**Results for crystals that contain tin: Young's modulus, maximum zone-centre phonon frequency without LO shift and Debye temperature**

Below are Young's modulus, maximum zone-centre phonon frequency without LO shift and Debye temperature for 20 crystals that contain tin. These are calculated values, obtained with SevenNet-0 in SevenNet.

| crystal | Young's modulus (GPa) | max. phonon at Γ, no LO shift (cm⁻¹) | elastic Debye temperature (K) |
|---|---|---|---|
| Cu2SnPbTe4 (I-4) | 18.55 | 170.82 | 109.8 |
| GeSn2Pb (Pmm2) | 19.69 | 182.21 | 110.4 |
| SnPb2SeS2 (Cm) | 33.16 | 218.70 | 148.3 |
| Sn2PbTe2Se (P3m1) | 34.00 | 152.17 | 144.0 |
| ZnInNiSn (P3m1) | 50.50 | 235.74 | 193.1 |
| SnPb3Te3Se (P4/mmm) | 53.44 | 112.28 | 172.5 |
| ZrHfSnS6 (P3m1) | 60.24 | 278.77 | 251.8 |
| Mg2SnSe3 (P-3m1) | 68.59 | 273.41 | 273.5 |
| SnSiO4 (P-3m1) | 71.43 | 1127.96 | 376.2 |
| MgZn2SnO4 (C2/m) | 79.29 | 459.38 | 328.5 |
| Ti2MnSnO6 (R3) | 109.60 | 639.70 | 415.6 |
| Ge3Sn3N8 (P-6) | 124.12 | 780.12 | 396.9 |
| SnPbSO2 (P4/mmm) | 129.22 | 541.47 | 334.2 |
| LiInSn2O6 (R3) | 133.43 | 596.06 | 416.8 |
| NaLaSn2O6 (Imm2) | 141.75 | 699.20 | 414.3 |
| Sc2SnO5 (Cmcm) | 149.01 | 711.78 | 499.6 |
| SnO2 (rutile) | 201.16 | 698.98 | 488.5 |
| Mg2SiSnO6 (R3) | 202.84 | 675.08 | 625.9 |
| HfSiSn2O8 (P2) | 219.23 | 757.09 | 511.3 |
| Si2GeSnO8 (C2/m) | 335.90 | 846.66 | 770.3 |

Si2GeSnO8 has the highest Debye temperature in the table, at 770.3 K. Cu2SnPbTe4 has the lowest, at 109.8 K. Where the Debye temperature is higher, the Young's modulus is mostly higher too. An exception: Ti2MnSnO6 has a higher Debye temperature than SnPbSO2 (415.6 K against 334.2 K), yet its Young's modulus of 109.60 GPa is lower than the 129.22 GPa of SnPbSO2. Splitting the table, the 4 crystals that contain silicon average 570.9 K in Debye temperature. The others average 293.6 K. The calculations say nothing about whether each crystal can be made. Some of them exist only on paper.